Outward shift of the neighbours, defect formation energy and maximum shift of a host atom, point defects in crystals that contain lead

Table lists 7 point defects in crystals that contain lead with outward shift of the neighbours, defect formation energy and maximum shift of a host atom, calculated with r2SCAN in VASP.

| crystal | crystal structure | defect | mean outward shift of neighbours (Å) | defect formation energy (eV) | max. shift of a host atom (Å) |
|---|---|---|---|---|---|
| CdPb4Te4S | R3m | Cd-on-Pb antisite (site 1 of 4), cell of 30 atoms | -0.172 | 0.282 | 0.237 |
| Y2Pd2Pb | P4/mbm | Pd-on-Pb antisite, cell of 30 atoms | -0.057 | 0.381 | 0.092 |
| Pb4Se3S | P4/mmm | Se-on-Pb antisite (next to 4 S and 2 Se), cell of 32 atoms | -0.045 | 3.164 | 0.420 |
| NbAlPb2O6 | Pmm2 | Nb-on-Pb antisite, cell of 30 atoms | -0.034 | 0.482 | 0.432 |
| SnPb2Se3 | P-3m1 | Sn vacancy, cell of 23 atoms | 0.024 | 1.464 | 0.106 |
| Li2GePbS4 | I-42m | Pb vacancy, cell of 31 atoms | 0.089 | 3.946 | 0.165 |
| WMoPb2O8 | I-4 | Pb vacancy (site 2 of 2), cell of 23 atoms | 0.256 | 5.748 | 0.823 |

Crystals with a larger outward shift of the neighbours mostly have a higher defect formation energy as well. Exception: the Nb-on-Pb antisite in NbAlPb2O6 has the larger outward shift of the neighbours (-0.034 Å vs -0.045 Å for the Se-on-Pb antisite in Pb4Se3S), but its defect formation energy is lower (0.482 eV vs 3.164 eV). Range of defect formation energy: from 0.282 eV for the Cd-on-Pb antisite in CdPb4Te4S to 5.748 eV for the Pb vacancy in WMoPb2O8. Defect energies: neutral defects, atoms exchanged with the pure elements.